The table below lists the isotopically pure lattice thermal conductivity at 300 K and transverse speed of sound of 7 crystals of space group P3m1, all calculated with r2SCAN in the unnamed code.

| crystal | lattice thermal conductivity at 300 K, single isotopes (W/(m K)) | transverse speed of sound (km/s) |
|---|---|---|
| Si5Sn | 55.3 | 4.2 |
| AlIn2AsP2 | 35.9 | 2.9 |
| Al2GaSbAs2 | 30.1 | 3.0 |
| Al3GaIn2As6 | 20.6 | 2.8 |
| ZnCdO2 | 6.0 | 2.0 |
| ZnCd3Te2Se2 | 5.2 | 1.6 |
| Cd2HgS3 | 2.3 | 1.7 |

A higher isotopically pure lattice thermal conductivity at 300 K usually goes with a higher transverse speed of sound in this table. AlIn2AsP2 and Al2GaSbAs2 run counter to this tendency. AlIn2AsP2 has the higher isotopically pure lattice thermal conductivity at 300 K of the two, 35.9 W/(m K) against 30.1 W/(m K), but a lower transverse speed of sound, 2.9 km/s against 3.0 km/s. The highest transverse speed of sound in the table belongs to Si5Sn (4.2 km/s), and the lowest to ZnCd3Te2Se2 (1.6 km/s). For the 3 entries that contain cadmium, the transverse speed of sound averages 1.8 km/s. The corresponding mean for the other entries is 3.2 km/s.